The values of Fermi velocity and density of states near the Fermi level in this table are calculated, not measured. They come from HSE12 runs in the unnamed code for 13 crystals of three elements. r2SCAN was used for the preceding structure relaxation. Unlike the other columns, the mean atomic mass follows directly from the formula.

```
crystal  structure  mean Fermi velocity (×10⁵ m/s)  mean atomic mass (u)  DOS within 0.2 eV of the Fermi level (states/eV per atom)
La2InSi       Amm2                             3.0                105.18                                                      0.736
La2AlSi       Amm2                             3.5                 83.22                                                      0.659
Mo2SiGe       Cmmm                             7.0                 73.15                                                      0.603
La2SiGe       Amm2                             3.9                 94.63                                                      0.580
La2ZnSi       Amm2                             2.8                 92.82                                                      0.549
W2SiGe        Cmmm                             8.6                117.10                                                      0.503
Sc2TeSe       R-3m                             4.2                 74.12                                                      0.380
Ti2SiGe       Cmmm                             4.6                 49.11                                                      0.362
CoAuSn2      P-3m1                             9.8                123.33                                                      0.362
Sc2SeS        R-3m                             5.2                 50.24                                                      0.336
NiAuSn2      P-3m1                            10.2                123.27                                                      0.326
Ta2SiGe       Cmmm                            10.0                115.65                                                      0.296
AgPtBi2      P-3m1                             9.4                180.23                                                      0.283
```

The density of states near the Fermi level tends to fall as the Fermi velocity rises. Some crystals do not follow this. Mo2SiGe and Sc2TeSe do not fit the tendency. The Fermi velocity is 7.0 ×10⁵ m/s for Mo2SiGe and 4.2 ×10⁵ m/s for Sc2TeSe. The density of states near the Fermi level is 0.603 states/eV per atom for Mo2SiGe and 0.380 states/eV per atom for Sc2TeSe, so the density of states near the Fermi level of Mo2SiGe is higher.